Using PBE+D3(BJ) as implemented in VASP 6.6.1, we computed the formation energy and volume per atom of 9 crystals that contain sulfur. The table below summarizes these values.

```
crystal     structure  formation energy (eV/atom)  volume per atom (Å³)
PtWTeS3          P3m1                      -0.142                19.597
InAs3Se3S3        R3m                      -0.233                21.638
Bi4TeS5          C2/m                      -0.378                26.876
Sn2Se3S          C2/m                      -0.404                24.844
TaInSe2S2          Pm                      -0.657                23.432
W3MoSe6S2          Pm                      -0.677                19.197
ZrPdWS6            Cm                      -0.866                18.486
HfMoTeS3         P3m1                      -0.929                20.358
MgCdSeS          P3m1                      -0.984                25.334
```

The highest formation energy in the table belongs to PtWTeS3 (-0.142 eV/atom), and the lowest belongs to MgCdSeS (-0.984 eV/atom). The formation energy does not follow the volume per atom in any evident way across this set.